I ran MS2 calculations in VASP 6.6.1 for 6 crystals that contain indium. The table gives their Young's modulus and Debye temperature.

\begin{tabular}{lrrr}
\hline
crystal & structure & Young's modulus (GPa) & elastic Debye temperature (K) \\
\hline
Sc3InN4 & Pm-3m & 356.2 & 754.7 \\
ScInN2 & P4/mmm & 307.7 & 631.2 \\
ScIn3N4 & Pm-3m & 272.2 & 544.5 \\
InN & rock salt & 245.6 & 482.4 \\
InAs & zinc blende & 60.2 & 221.6 \\
InSb & zinc blende & 48.3 & 184.2 \\
\hline
\end{tabular}

Sc3InN4 has the highest Debye temperature in the table, at 754.7 K. InSb has the lowest, at 184.2 K. Ranking by Young's modulus gives the same sequence as ranking by Debye temperature, all the way through. Averaged over the 3 crystals that contain scandium, the Debye temperature is 643.5 K. For the rest it is 296.1 K.